# Calculated density of states near the Fermi level, maximum atomic spin moment and degree of spin polarisation near the Fermi level for crystals that contain boron

The following table gives calculated density of states near the Fermi level, maximum atomic spin moment and degree of spin polarisation near the Fermi level for 8 crystals that contain boron. The calculations used PW91 and were carried out with FLEUR MaX-R8.1. Prior to these calculations, all structures had been relaxed using PBE. The column of mean atomic mass is computed from composition, not from the calculations.

| crystal | structure | DOS within 0.2 eV of the Fermi level (states/eV per atom) | mean atomic mass (u) | max. spin moment of an atom (μB) | degree of spin polarisation (%) |
|---|---|---|---|---|---|
| FePtB2 | Amm2 | 0.389 | 68.1 | 1.331 | 11.7 |
| FePdB2 | Amm2 | 0.391 | 46.0 | 1.502 | 13.0 |
| FeNiB | Fmmm | 0.793 | 41.8 | 1.797 | 14.5 |
| MnFeB | Fmmm | 1.027 | 40.5 | 1.756 | 16.5 |
| FeCoB | Fmmm | 0.775 | 41.9 | 1.917 | 23.8 |
| MnB | Pnma | 0.509 | 32.9 | 1.923 | 28.2 |
| MnFeB2 | Amm2 | 0.540 | 33.1 | 1.790 | 28.6 |
| FePtB | Fmmm | 0.620 | 87.2 | 2.408 | 34.8 |

Across the table, the maximum atomic spin moment mostly rises with the degree of spin polarisation near the Fermi level, though not in every case. One case that departs from this is MnFeB2, whose degree of spin polarisation near the Fermi level of 28.6 % exceeds the 23.8 % of FeCoB, while its maximum atomic spin moment of 1.790 μB is smaller than the 1.917 μB of FeCoB. Values of the degree of spin polarisation near the Fermi level lie between 11.7 %, for FePtB2, and 34.8 %, for FePtB.